Calculated density of states near the Fermi level and net spin moment per atom of crystals that contain silicon

Calculations with LDA in FLEUR MaX-R8.1 provided the density of states near the Fermi level and net spin moment per atom of the 11 crystals that contain silicon in the table. Structural relaxation was carried out beforehand with PBEsol.

| crystal | structure | DOS within 0.2 eV of the Fermi level (states/eV per atom) | net moment per atom (μB) |
|---|---|---|---|
| V6NiSi | Pm-3 | 1.773 | 0.00 |
| MnSi | NiAs type | 0.956 | 0.00 |
| Co2PtSi3 | P4/mmm | 0.868 | 0.03 |
| FeCo3Si4 | R3 | 0.741 | 0.05 |
| MnCoSi | P6_3/mmc | 0.858 | 0.76 |
| MnSi | P6_3/mmc | 1.030 | 0.77 |
| MnGa2Si | Heusler | 0.974 | 0.78 |
| MnAg2Si | Heusler | 0.381 | 0.98 |
| MnSi | zinc blende | 0.750 | 1.11 |
| GdYSi4 | I-4m2 | 0.499 | 1.13 |
| LaGdSi4 | I-4m2 | 0.608 | 1.13 |

Although the density of states near the Fermi level of Co2PtSi3 (0.868 states/eV per atom) is close to that of MnCoSi (0.858 states/eV per atom), their net spin moment per atom differs markedly: 0.03 μB against 0.76 μB. In general, the net spin moment per atom is smaller where the density of states near the Fermi level is higher. An exception is MnSi (P6_3/mmc): its density of states near the Fermi level is higher than that of Co2PtSi3 (1.030 states/eV per atom against 0.868 states/eV per atom), yet its net spin moment per atom is larger (0.77 μB against 0.03 μB).